For 6 crystals that contain phosphorus, we calculated extinction coefficient at 589 nm, reflectance at 589 nm and refractive index at 193 nm with LDA in Elk. The results are in the table. The relaxed structures come from r2SCAN. Unlike the other columns, the mean atomic mass follows directly from the formula.

```json
[
  {"crystal": "CaMg2PN (P4/mmm)", "mean atomic mass (u)": 26.7, "extinction coefficient at 589 nm": 0.75, "reflectance at 589 nm (%)": 34, "refractive index at 193 nm": 1.5},
  {"crystal": "Al7InP8 (P-3m1)", "mean atomic mass (u)": 34.5, "extinction coefficient at 589 nm": 3.07, "reflectance at 589 nm (%)": 56, "refractive index at 193 nm": 0.9},
  {"crystal": "Ba3P2S8 (P-3m1)", "mean atomic mass (u)": 56.2, "extinction coefficient at 589 nm": 0.00, "reflectance at 589 nm (%)": 21, "refractive index at 193 nm": 2.2},
  {"crystal": "Ba3AsPS8 (P3m1)", "mean atomic mass (u)": 59.6, "extinction coefficient at 589 nm": 0.10, "reflectance at 589 nm (%)": 22, "refractive index at 193 nm": 2.1},
  {"crystal": "CdSnP2 (P-4m2)", "mean atomic mass (u)": 73.3, "extinction coefficient at 589 nm": 0.81, "reflectance at 589 nm (%)": 33, "refractive index at 193 nm": 1.1},
  {"crystal": "CdPbP2 (P-4m2)", "mean atomic mass (u)": 95.4, "extinction coefficient at 589 nm": 1.30, "reflectance at 589 nm (%)": 34, "refractive index at 193 nm": 1.1}
]
```

Crystals with a higher refractive index at 193 nm mostly have a lower extinction coefficient at 589 nm. Of all crystals here, Al7InP8 has the highest extinction coefficient at 589 nm (3.07) and Ba3P2S8 the lowest extinction coefficient at 589 nm (0.00).